**Calculated effective hole mass and band gap of crystals that contain oxygen**

I used the unnamed code with r2SCAN+D3(BJ)-ATM to calculate the effective hole mass and band gap of 6 crystals that contain oxygen, and the table lists the results. All structures had first been relaxed using r2SCAN.

```
crystal    structure  hole mass (mₑ)  band gap (eV)
TaNbV2O10         Pm           2.394           2.05
Ta5NbO15          P1           2.223           3.37
TaNb5O15          P1           2.013           3.09
Sc2TaNbO8        I-4           1.812           3.88
LuYO3           C2/m           0.988           4.73
Y2O3           P-3m1           0.952           4.69
```

TaNbV2O10 has the largest effective hole mass in the table, at 2.394 mₑ, while Y2O3 has the smallest, at 0.952 mₑ. Where one crystal has a larger band gap than another, its effective hole mass is in most cases smaller. The tendency does not hold for Ta5NbO15 and TaNb5O15. The band gap is 3.37 eV for Ta5NbO15 and 3.09 eV for TaNb5O15, so it is larger for Ta5NbO15, whereas the effective hole mass of Ta5NbO15 (2.223 mₑ) is larger than that of TaNb5O15 (2.013 mₑ).